### Calculated c-axis phonon-limited resistivity at 300 K and formation energy of crystals that contain nitrogen

In the table I have put together the c-axis phonon-limited resistivity at 300 K and formation energy of 10 crystals that contain nitrogen. I calculated every value myself in the unnamed code at the r2SCAN level.

| crystal | c-axis phonon-limited resistivity at 300 K (μΩ cm) | formation energy (eV/atom) |
|---|---|---|
| TiTa3N4 (P-6m2) | 474.00 | -1.2420 |
| HfTiN2 (P4/mmm) | 20.90 | -1.8887 |
| Mo2N (P-31m) | 61.36 | -0.3176 |
| Zr4CN3 (I4/mmm) | 25.55 | -1.7669 |
| Zr2HfCN2 (P3m1) | 16.30 | -1.6915 |
| HfN (NiAs type) | 8.86 | -1.8642 |
| Mg2InN (R-3m) | 206.90 | -0.5649 |
| Hf4CN2 (I4/mmm) | 34.23 | -1.4242 |
| Ti3MoN4 (P-6m2) | 47.70 | -1.4048 |
| Ti2CN (P4/mmm) | 14.20 | -1.5365 |

As far as I can see, the c-axis phonon-limited resistivity at 300 K tends to be higher where the formation energy is higher, with some exceptions. An example that breaks the pattern is Mo2N compared with TiTa3N4. Its formation energy (-0.3176 eV/atom) is higher than that of TiTa3N4 (-1.2420 eV/atom), and still its c-axis phonon-limited resistivity at 300 K (61.36 μΩ cm) is lower than the 474.00 μΩ cm of TiTa3N4. Likewise, Ti2CN has a higher formation energy than HfTiN2 (-1.5365 eV/atom and -1.8887 eV/atom), while the c-axis phonon-limited resistivity at 300 K I calculated for Ti2CN, 14.20 μΩ cm, is lower than the 20.90 μΩ cm I got for HfTiN2. The c-axis phonon-limited resistivity at 300 K ranges from 8.86 μΩ cm for HfN to 474.00 μΩ cm for TiTa3N4.